# Crystals that contain oxygen: band gaps

For 11 crystals that contain oxygen, the band gaps were computed at the PBE+D3 level with CP2K 2026.2. The table gives the results. All crystals entered the calculations in structures previously relaxed with PBEsol. The mean atomic mass column is computed from the chemical formula alone.

```
crystal,structure,band gap (eV),mean atomic mass (u)
ZnInAuO4,R3m,0.000,63
Cd2SnO4,Pbam,0.511,58
Ag2GeO3,Cmc2_1,0.000,56
SnO2,Pbca,1.091,50
SiGeSn2O8,Pmmm,0.943,39
Ca3CdO4,Pm-3m,1.259,37
SnSiO4,C222_1,3.084,35
Mg4Zn3O7,Cm,2.523,29
Si3SnO8,R3m,3.177,28
Mg2ZnO3,P-3m1,3.048,27
SiCO4,C222_1,6.504,17
```

Crystals that contain silicon (4 in the table) reach a mean band gap of 3.427 eV, compared with 1.205 eV for the rest. The band gap and the mean atomic mass tend to move in opposite directions. Where the band gap is larger, the mean atomic mass is mostly lower. Compare Cd2SnO4 and Ag2GeO3: the band gap is 0.511 eV for Cd2SnO4 and 0.000 eV for Ag2GeO3, while the mean atomic mass is 58 u and 56 u. Against the tendency, the mean atomic mass of Cd2SnO4 is higher.